**Crystals of space group P-42m that contain antimony and their formation energy, lattice parameter a and density**

The formation energy, lattice parameter a and density of 8 crystals of space group P-42m that contain antimony were computed with PBEsol in Quantum ESPRESSO 7.5. The table collects the results. Mean atomic masses are taken from the formulas, not from the calculations.

| crystal | formation energy (eV/atom) | mean atomic mass (u) | a (Å) | density (g/cm³) |
|---|---|---|---|---|
| In4Sb2AsP | −0.0986 | 101 | 6.2466 | 5.49 |
| Mg3Sb2As2P2 | −0.0895 | 59 | 6.1894 | 3.68 |
| Ga4Sb2AsP | −0.1914 | 79 | 5.8194 | 5.28 |
| Zn2CdSb2 | 0.1794 | 97 | 6.3238 | 6.20 |
| B4SbAs2P | 0.0439 | 43 | 4.8326 | 5.10 |
| AlGaIn2Sb4 | −0.0827 | 102 | 6.3179 | 5.34 |
| AlGa2SbN4 | −0.2544 | 43 | 4.6954 | 5.58 |
| Al4Sb2AsP | −0.2659 | 57 | 5.8563 | 3.77 |

The mean atomic mass and the lattice parameter a tend to rise together. An exception is In4Sb2AsP. Its mean atomic mass is higher than that of Zn2CdSb2 (101 u against 97 u), but its lattice parameter a is smaller: 6.2466 Å against 6.3238 Å. The lattice parameter a shows no steady trend down the group (Al4Sb2AsP 5.8563 Å, Ga4Sb2AsP 5.8194 Å, In4Sb2AsP 6.2466 Å). Zn2CdSb2 has the largest lattice parameter a, at 6.3238 Å, and AlGa2SbN4 the smallest, at 4.6954 Å.